The table below lists density of states near the Fermi level and Fermi velocity for 6 crystals that contain arsenic, all calculated with LDA in VASP. The geometries come from an earlier relaxation with PBE.

\begin{tabular}{lrrr}
\hline
crystal & structure & DOS within 0.2 eV of the Fermi level (states/eV per atom) & mean Fermi velocity (×10⁵ m/s) \\
\hline
VMnAs2 & P-3m1 & 0.858 & 2.472 \\
CdRuAsP & R3m & 0.715 & 4.154 \\
Al2AsP & R-3m & 0.335 & 7.091 \\
CoNiAs2 & P-3m1 & 0.680 & 4.370 \\
InAs & rock salt & 0.605 & 8.257 \\
NiAs & NiAs type & 0.600 & 5.303 \\
\hline
\end{tabular}

The density of states near the Fermi level runs from 0.335 states/eV per atom for Al2AsP up to 0.858 states/eV per atom for VMnAs2. There is a clear tendency in the table for a higher Fermi velocity to come with a lower density of states near the Fermi level. Look at InAs and Al2AsP to see that the rule is not strict: InAs has a higher Fermi velocity (8.257 ×10⁵ m/s against 7.091 ×10⁵ m/s), but a higher density of states near the Fermi level (0.605 states/eV per atom against 0.335 states/eV per atom).